**Point defects in crystals that contain ruthenium: substitution energy, change in volume per atom and density of states near the Fermi level**

Please find below the substitution energy, change in volume per atom and density of states near the Fermi level of 6 point defects in crystals that contain ruthenium, which I calculated with PBEsol in the unnamed plane-wave code.

\begin{tabular}{lrrrrr}
\hline
crystal & crystal structure & defect & substitution energy (eV) & change in volume (\%) & DOS within 0.4 eV of the Fermi level (states/eV per atom) \\
\hline
Ru & hcp & Be-doped, cell of 36 atoms & 0.601 & -0.576 & 0.82 \\
RuB2 & Pmmn & C-doped, cell of 24 atoms & 1.985 & -0.425 & 0.29 \\
IrRu & Cm & Pt-doped, cell of 30 atoms & 0.375 & 0.444 & 0.95 \\
AlRu & CsCl type & Cd-doped, cell of 32 atoms & 0.928 & 1.408 & 0.70 \\
SrCaRu2O6 & Amm2 & P-doped, cell of 30 atoms & 5.045 & 4.814 & 0.67 \\
RuO2 & P4\_2/mnm & Se-doped, cell of 24 atoms & 3.811 & 5.260 & 0.63 \\
\hline
\end{tabular}

The change in volume per atom and the substitution energy tend to rise together: crystals with a larger change in volume per atom mostly show a higher substitution energy. An exception can be seen in Pt-doped IrRu, whose change in volume per atom (0.444 %) is larger than that of Be-doped Ru (-0.576 %), while its substitution energy (0.375 eV) is lower than that of Be-doped Ru (0.601 eV). In the table, Se-doped RuO2 has the largest change in volume per atom and Be-doped Ru the smallest change in volume per atom, with values of 5.260 % and -0.576 % respectively.